The lattice parameter a and Fermi velocity of the 13 crystals of the CsCl type in the following table are calculated values, obtained with MS2 as implemented in VASP 6.6.1.

| crystal | a (Å) | mean Fermi velocity (×10⁵ m/s) |
|---|---|---|
| CeMg | 3.7689 | 0.873 |
| IrSi | 2.9733 | 3.242 |
| YZn | 3.5454 | 3.298 |
| AgRu | 3.1042 | 3.734 |
| TiCu | 3.0475 | 3.887 |
| LaZn | 3.7045 | 4.366 |
| WSi | 3.0254 | 4.696 |
| AlRu | 2.9788 | 5.569 |
| BePd | 2.7990 | 5.971 |
| VMn | 2.8548 | 6.279 |
| TiRu | 3.0667 | 6.636 |
| NbMo | 3.2202 | 8.409 |
| MnAu | 3.1873 | 8.486 |

Among the entries, CeMg has the largest lattice parameter a at 3.7689 Å, while BePd has the smallest, at 2.7990 Å. The Fermi velocity and the lattice parameter a show no clear relation to each other in this table.